# Crystals of space group P3m1 that contain selenium: calculated lattice parameter a and density

For 18 crystals of space group P3m1 that contain selenium, we calculated the lattice parameter a and density with LDA, using GPAW 26.7.0, and the results are collected in the table below.

| crystal | a (Å) | density (g/cm³) |
|---|---|---|
| LiInSe2 | 4.1242 | 4.7 |
| AlGaTeSe | 3.8721 | 4.8 |
| Zn2Cd2SeS3 | 3.9350 | 5.1 |
| MgZnCd2Se4 | 4.1314 | 5.2 |
| YGaSe3 | 3.9549 | 5.2 |
| Ga4TeSe3 | 3.8001 | 5.4 |
| Zn3HgSeS3 | 3.8380 | 5.8 |
| TaSn2Se3S3 | 3.5870 | 6.4 |
| ScCoTeSe | 3.6748 | 7.2 |
| NbMoTeSe3 | 3.3538 | 7.3 |
| HgPbTeSe | 4.3161 | 7.4 |
| Hf2TeSeS2 | 3.6363 | 7.6 |
| Hf2Se3S | 3.6400 | 7.7 |
| ZrWTeSe3 | 3.3910 | 8.0 |
| NbWTeSe3 | 3.3552 | 8.4 |
| WMoTe2SeS | 3.3208 | 8.6 |
| WMoTeSe3 | 3.3005 | 8.7 |
| W2Te3Se | 3.4086 | 10.1 |

Crystals with a higher density tend to have a smaller lattice parameter a. The trend does not hold for HgPbTeSe and AlGaTeSe. Although the density of HgPbTeSe, 7.4 g/cm³, is higher than that of AlGaTeSe, 4.8 g/cm³, its lattice parameter a is larger, at 4.3161 Å against 3.8721 Å.